### Band gap on the k-point mesh, formation energy and maximum atomic spin moment for a set of crystals that contain cobalt

Below are band gap on the k-point mesh, formation energy and maximum atomic spin moment of 16 crystals that contain cobalt, calculated with PBE+U using VASP. Zero stands for any gap under 0.1 eV.

```json
[
  {"crystal": "Gd9In14Co7 (Fm-3m)", "gap on the k-point mesh (eV)": 0.00, "formation energy (eV/atom)": -0.28, "max. spin moment of an atom (μB)": 7.0},
  {"crystal": "Gd3Co11Si4 (P6/mmm)", "gap on the k-point mesh (eV)": 0.00, "formation energy (eV/atom)": -0.44, "max. spin moment of an atom (μB)": 7.0},
  {"crystal": "Gd12Co6Sn (Im-3)", "gap on the k-point mesh (eV)": 0.00, "formation energy (eV/atom)": -0.22, "max. spin moment of an atom (μB)": 7.0},
  {"crystal": "GdCoGe (Pnma)", "gap on the k-point mesh (eV)": 0.00, "formation energy (eV/atom)": -0.59, "max. spin moment of an atom (μB)": 6.9},
  {"crystal": "Gd2Co9C6 (P6/mmm)", "gap on the k-point mesh (eV)": 0.00, "formation energy (eV/atom)": 0.02, "max. spin moment of an atom (μB)": 6.9},
  {"crystal": "Eu3Ga2Co6 (Im-3m)", "gap on the k-point mesh (eV)": 0.00, "formation energy (eV/atom)": 0.01, "max. spin moment of an atom (μB)": 6.8},
  {"crystal": "Cs2CoAuF6 (R-3m)", "gap on the k-point mesh (eV)": 0.55, "formation energy (eV/atom)": -2.24, "max. spin moment of an atom (μB)": 3.1},
  {"crystal": "MnCoO3 (R-3)", "gap on the k-point mesh (eV)": 1.07, "formation energy (eV/atom)": -1.66, "max. spin moment of an atom (μB)": 3.1},
  {"crystal": "Na2Co2B2O7 (P-31c)", "gap on the k-point mesh (eV)": 0.41, "formation energy (eV/atom)": -2.01, "max. spin moment of an atom (μB)": 3.0},
  {"crystal": "CaV3CoO10 (P-1)", "gap on the k-point mesh (eV)": 1.42, "formation energy (eV/atom)": -2.30, "max. spin moment of an atom (μB)": 3.0},
  {"crystal": "Ca2Co2SiO7 (P-42_1m)", "gap on the k-point mesh (eV)": 2.05, "formation energy (eV/atom)": -2.53, "max. spin moment of an atom (μB)": 3.0},
  {"crystal": "Cs2Co2Sb2O7 (C2/m)", "gap on the k-point mesh (eV)": 1.28, "formation energy (eV/atom)": -1.66, "max. spin moment of an atom (μB)": 2.9},
  {"crystal": "La2CrCoO6 (R-3)", "gap on the k-point mesh (eV)": 1.66, "formation energy (eV/atom)": -2.89, "max. spin moment of an atom (μB)": 2.9},
  {"crystal": "RbK2Co3F9 (P1)", "gap on the k-point mesh (eV)": 3.21, "formation energy (eV/atom)": -2.66, "max. spin moment of an atom (μB)": 2.8},
  {"crystal": "Rb2CoC2O6 (Fdd2)", "gap on the k-point mesh (eV)": 2.54, "formation energy (eV/atom)": -1.91, "max. spin moment of an atom (μB)": 2.7},
  {"crystal": "Rb2Co6O7 (Pnnm)", "gap on the k-point mesh (eV)": 1.64, "formation energy (eV/atom)": -1.30, "max. spin moment of an atom (μB)": 2.6}
]
```

A mean band gap on the k-point mesh of 2.46 eV holds for the 3 crystals that contain rubidium, against 0.65 eV for the rest. As a rule, the entries with a larger maximum atomic spin moment are those with a smaller band gap on the k-point mesh. Compare Ca2Co2SiO7 with Cs2Co2Sb2O7. Ca2Co2SiO7 has the larger maximum atomic spin moment, 3.0 μB against 2.9 μB, and still its band gap on the k-point mesh of 2.05 eV is larger than the 1.28 eV of Cs2Co2Sb2O7. MnCoO3 and Na2Co2B2O7 are another exception. MnCoO3 has the larger maximum atomic spin moment (3.1 μB against 3.0 μB), yet its band gap on the k-point mesh is larger, at 1.07 eV compared with 0.41 eV.